Computed band gap, density and mean nearest-neighbour distance across crystals that contain oxygen

Below you'll find band gap, density and mean nearest-neighbour distance of 13 crystals that contain oxygen, as calculated with AM05 in VASP. Unlike the other columns, the mean atomic mass follows from the formula alone.

```
crystal,mean atomic mass (u),band gap (eV),density (g/cm³),mean nearest-neighbour distance (Å)
Al2CO (P-6m2),20.49,1.9,3.242,1.99
TiSiO4 (I-4m2),23.32,2.1,3.838,1.80
Li7TaO6 (R3),23.25,4.5,4.151,1.93
ZrTiO4 (I-4m2),33.85,2.2,4.385,1.98
Sr2TiSnO6 (I4/m),43.78,3.0,5.768,2.10
BaZrTiSnO6 (P4mm),49.11,1.1,5.872,2.07
TiTaGe2O6 (Fm-3m),47.01,0.0,6.489,2.11
NbVCO (P3m1),42.96,0.0,7.253,2.10
HfAl2SnO6 (P4/mmm),44.72,1.6,7.445,1.97
LaO (rock salt),77.45,0.0,7.778,2.55
NbInPb2O6 (Amm2),71.81,2.8,8.233,2.03
InPbO2 (P4/mmm),88.50,0.0,9.068,2.53
MgHg4O5 (R3m),90.67,0.0,9.216,2.13
```

Sr2TiSnO6 and MgHg4O5 have nearly the same mean nearest-neighbour distance (2.10 Å and 2.13 Å), yet their band gap differs clearly, 3.0 eV against 0.0 eV. Mostly, the crystals with a larger mean nearest-neighbour distance show a smaller band gap. Compare Sr2TiSnO6 with HfAl2SnO6: Sr2TiSnO6 has the larger mean nearest-neighbour distance, 2.10 Å against 1.97 Å, while its band gap of 3.0 eV is larger than the 1.6 eV of HfAl2SnO6.